### Young's modulus and elastic constant C12 for crystals of space group P4/mmm that contain tungsten

The following values are calculated, not measured: Young's modulus and elastic constant C12 for 8 crystals of space group P4/mmm that contain tungsten, obtained with PBEsol in the unnamed plane-wave code.

| crystal | Young's modulus (GPa) | C12 (GPa) |
|---|---|---|
| TaAl6W | 226 | 143.90 |
| AlRh2W | 376 | 108.19 |
| Ti3Cu2W | 138 | 143.21 |
| AlCo2W | 365 | 125.71 |
| TaAl5CuW | 237 | 152.12 |
| TiTaW2 | 182 | 181.26 |
| AlIr2W | 439 | 126.50 |
| NbAl6W | 226 | 140.89 |

The highest elastic constant C12 in the table belongs to TiTaW2 (181.26 GPa), and the lowest to AlRh2W (108.19 GPa). As a rule, though not without exceptions, a higher elastic constant C12 goes together with a lower Young's modulus in this table. One departure from the trend: TaAl5CuW has a higher elastic constant C12 than Ti3Cu2W (152.12 GPa versus 143.21 GPa), while its Young's modulus is higher (237 GPa versus 138 GPa).